Listed below are 8 point defects in crystals that contain oxygen with their change in volume per atom and distance to the site's neighbours. These are calculated values, obtained with PBEsol in VASP.

| crystal | crystal structure | defect | change in volume (%) | mean distance to neighbours (Å) |
|---|---|---|---|---|
| NiO | R-3m | P-doped, cell of 28 atoms | 3.0 | 2.13 |
| ReW2O9 | P-3m1 | 16.7% Ta | 0.9 | 1.96 |
| LiAlO2 | P3m1 | Pb-doped, cell of 36 atoms | 7.1 | 2.49 |
| MgZn2O3 | P3m1 | Li-doped, cell of 36 atoms | -0.8 | 1.98 |
| SnO2 | P4_2/mnm | Cu-doped, cell of 24 atoms | -2.0 | 1.98 |
| Al4GeO8 | C2/m | Co-doped, cell of 26 atoms | -0.5 | 1.92 |
| TaNbO5 | Pmm2 | 10% N | 0.9 | 1.98 |
| MgGeO3 | C2/m | 16.7% In | 3.1 | 2.03 |

There is a general tendency for the change in volume per atom to be larger where the distance to the site's neighbours is larger. For Li-doped MgZn2O3 and ReW2O9 with 16.7% Ta the tendency is reversed. The distance to the site's neighbours is 1.98 Å for Li-doped MgZn2O3 and 1.96 Å for ReW2O9 with 16.7% Ta, while the change in volume per atom is -0.8 % and 0.9 %, so that the change in volume per atom of Li-doped MgZn2O3 is smaller despite its larger distance to the site's neighbours. Likewise, Cu-doped SnO2 has a larger distance to the site's neighbours than Co-doped Al4GeO8, at 1.98 Å against 1.92 Å, but a smaller change in volume per atom, at -2.0 % against -0.5 %.